Calculated density, mean nearest-neighbour distance and density of states near the Fermi level for crystals of space group Pmm2

For each of 11 crystals of space group Pmm2, the table gives the density, mean nearest-neighbour distance and density of states near the Fermi level as calculated with PBE in SIESTA. Volumes from PBE tend to be a little larger than measured ones, which makes densities slightly low.

| crystal | density (g/cm³) | mean nearest-neighbour distance (Å) | DOS within 0.2 eV of the Fermi level (states/eV per atom) |
|---|---|---|---|
| IrMo3 | 12.863 | 2.73 | 1.07 |
| Ta2V3Mo3 | 10.679 | 2.66 | 1.05 |
| Ti2TaVSi4 | 6.211 | 2.57 | 0.60 |
| Ta2SiC | 11.466 | 2.36 | 0.56 |
| VCrN2 | 6.500 | 2.04 | 0.52 |
| HfTaNb2Si4 | 8.280 | 2.63 | 0.45 |
| CuAuPdSn | 11.833 | 2.80 | 0.38 |
| Cu3BiP | 7.674 | 2.44 | 0.37 |
| BaZrNbPbO6 | 7.181 | 2.20 | 0.31 |
| TlCdAg2 | 10.356 | 3.01 | 0.30 |
| InBAsP | 4.851 | 2.24 | 0.06 |

The density and the mean nearest-neighbour distance broadly move together: crystals with a higher density generally have a larger mean nearest-neighbour distance. Ta2SiC and HfTaNb2Si4 run against this: Ta2SiC has the higher density (11.466 g/cm³ against 8.280 g/cm³), yet its mean nearest-neighbour distance is smaller, 2.36 Å against 2.63 Å.